Calculated band gaps for crystals of four elements

We used GPAW with PW91 to calculate the band gaps of 10 crystals of four elements. The table shows what came out. All crystal structures come from an earlier relaxation with PBEsol. Only the mean atomic mass is not a calculated result here. It follows from the formula alone.

| crystal | band gap (eV) | mean atomic mass (u) |
|---|---|---|
| Ti2TaNbCo12 (I4/mmm) | 0.000 | 67.3 |
| La3Al2BiO9 (P4/mmm) | 0.000 | 54.9 |
| Sr2VFeO6 (P4/mmm) | 0.000 | 37.8 |
| Al2Ga4As5N (Pm) | 0.000 | 60.1 |
| MgCdSnO3 (P3m1) | 0.222 | 50.6 |
| GaTlTeSe (Ima2) | 0.233 | 120.2 |
| Pb5TeSe2S2 (I4mm) | 0.360 | 138.6 |
| NbSi2BiO8 (I-4m2) | 0.983 | 40.5 |
| Nb4Co4Sn3Pb (P-43m) | 1.012 | 97.6 |
| MgAg2C2O6 (R-3) | 1.427 | 32.7 |

Comparing the band gap with the mean atomic mass does not show a clear pattern for these crystals. Compared with measured band gaps, those from PW91 are usually on the small side. One limitation is that calculations like this say nothing about whether each crystal can be made. Some are so far only on paper.